# How crystals of the CdI2 type differ in lattice parameter c and minimum optical phonon frequency

None of the values below were measured. The lattice parameter c and minimum optical phonon frequency of these 9 crystals of the CdI2 type were calculated with LDA in the unnamed code.

```
crystal  c (Å)  min. optical phonon at Γ (cm⁻¹)
PtS2     4.526                              299
WMo2     2.700                              178
PtSe2    4.763                              165
Nb2W     2.766                              149
Ta2W     2.798                              126
VTe2     6.354                              113
PtTe2    5.081                              109
HfTe2    6.503                              106
Co2W     2.529                               63
```

HfTe2 tops the list for lattice parameter c with 6.503 Å, while Co2W comes last with 2.529 Å. In this table, lattice parameter c and minimum optical phonon frequency show no clear relation to each other. For lattice parameter c, the 4 crystals that contain tungsten average 2.698 Å, against 5.445 Å for the others. The lattice parameter c climbs steadily along PtS2 4.526 Å, PtSe2 4.763 Å, PtTe2 5.081 Å, where one element is swapped for the next one down its group.